Films with (001) faces: density of states near the Fermi level and work function

Listed below are density of states near the Fermi level and work function of 9 films with (001) faces. All values were calculated with PBE using SIESTA 5.4.2. Structures come from an earlier relaxation with PBEsol.

| crystal | crystal structure | film | DOS within 0.2 eV of the Fermi level (states/eV per atom) | work function (eV) |
|---|---|---|---|---|
| LaTiO3(001) | Pnma | 8.3 Å | 0.46 | 2.295 |
| TiW(001) | P2_1/m | 10.3 Å | 1.37 | 2.757 |
| W(001) | Pm-3n | 8.2 Å | 0.81 | 3.924 |
| Al3Ag(001) | C2/m | 4.8 Å | 0.38 | 4.013 |
| HfSi2(001) | Cmcm | 3.6 Å | 0.62 | 4.100 |
| MnGe(001) | P2_13 | 9.4 Å | 0.68 | 4.158 |
| TaW2(001) | Fmmm | 20.3 Å | 0.53 | 4.487 |
| AuPt3Ru(001) | – | 14 Å, Au at the surface | 1.21 | 4.566 |
| NiB(001) | Cmcm | 5.9 Å | 0.32 | 5.071 |

At the ends of the work function range stand LaTiO3(001), with 2.295 eV, and NiB(001), with 5.071 eV. Knowing the work function of a crystal here says little about its density of states near the Fermi level. TaW2(001) and AuPt3Ru(001) have nearly the same work function, 4.487 eV and 4.566 eV, but clearly different densities of states near the Fermi level, 0.53 states/eV per atom and 1.21 states/eV per atom.